The table lists the band gap, maximum zone-centre phonon frequency without LO shift and minimum optical phonon frequency of 6 crystals of space group P-3m1, which we calculate with r2SCAN in GPAW.

```
crystal   band gap (eV)  max. phonon at Γ, no LO shift (cm⁻¹)  min. optical phonon at Γ (cm⁻¹)
BaCd2P2           1.056                                   260                             68.0
Sc3C2I            0.645                                   588                             69.6
Pb3Se2S           0.611                                   202                             29.2
Mg3Sb2            0.608                                   252                             77.9
Sn2PbS3           0.000                                   235                            −59.5
Sn2PbSe3          0.000                                   158                            −42.1
```

Crystals with a higher maximum zone-centre phonon frequency without LO shift mostly have a larger band gap as well. An exception is Sc3C2I, whose maximum zone-centre phonon frequency without LO shift of 588 cm⁻¹ is higher than that of BaCd2P2 (260 cm⁻¹), while its band gap, 0.645 eV, is smaller than that of BaCd2P2, 1.056 eV. Averaged over the 3 crystals that contain lead, the band gap comes to 0.204 eV, against 0.770 eV for the rest.

We report imaginary phonon frequencies as negative values in the table. Any such value means that the structure is not stable in this form.